The following table brings together 14 films with (11-20) faces, with mean nearest-neighbour distance and minimum direct gap for each, as calculated with r2SCAN+rVV10 in the unnamed program.

<table>
<tr><th>crystal</th><th>crystal structure</th><th>film</th><th>mean nearest-neighbour distance (Å)</th><th>minimum direct gap (eV)</th></tr>
<tr><td>CdPbTe2(11-20)</td><td>R-3m</td><td>6.7 Å</td><td>2.91</td><td>0.466</td></tr>
<tr><td>InCuO2(11-20)</td><td>P6_3/mmc</td><td>5.0 Å</td><td>1.88</td><td>0.479</td></tr>
<tr><td>K2PtC2(11-20)</td><td>P-3m1</td><td>10.4 Å</td><td>2.02</td><td>0.739</td></tr>
<tr><td>SnPbSeS(11-20)</td><td>R3m</td><td>6.4 Å</td><td>2.63</td><td>0.811</td></tr>
<tr><td>LaY4N5(11-20)</td><td>R-3m</td><td>7.0 Å</td><td>2.24</td><td>1.148</td></tr>
<tr><td>HgZnTe2(11-20)</td><td>R3m</td><td>11.3 Å</td><td>2.66</td><td>1.230</td></tr>
<tr><td>In2O3(11-20)</td><td>R-3c</td><td>5.5 Å</td><td>2.08</td><td>1.286</td></tr>
<tr><td>ZnInAsTe(11-20)</td><td>R3m</td><td>8.6 Å</td><td>2.52</td><td>1.414</td></tr>
<tr><td>Y2ScGaN4(11-20)</td><td>R3m</td><td>6.6 Å</td><td>2.08</td><td>1.511</td></tr>
<tr><td>Cs2TiBr3Cl3(11-20)</td><td>R3m</td><td>7.4 Å</td><td>2.67</td><td>2.169</td></tr>
<tr><td>Zn2AsBr(11-20)</td><td>R3m</td><td>4.0 Å</td><td>2.36</td><td>3.162</td></tr>
<tr><td>ZnS(11-20)</td><td>wurtzite</td><td>3.8 Å</td><td>2.24</td><td>3.611</td></tr>
<tr><td>LiTaO3(11-20)</td><td>R3c</td><td>10.4 Å</td><td>1.89</td><td>4.004</td></tr>
<tr><td>CaClF(11-20)</td><td>P6_3/mmc</td><td>5.9 Å</td><td>2.37</td><td>5.632</td></tr>
</table>

At one end of the range stands CaClF(11-20), whose minimum direct gap of 5.632 eV is the largest here. At the other end is CdPbTe2(11-20), with 0.466 eV. Knowing the mean nearest-neighbour distance of a crystal here says little about its minimum direct gap, as the two do not follow each other in any clear way. With a mean nearest-neighbour distance of 2.36 Å for Zn2AsBr(11-20) and 2.37 Å for CaClF(11-20), the two crystals are nearly matched, but their minimum direct gap is not, at 3.162 eV and 5.632 eV.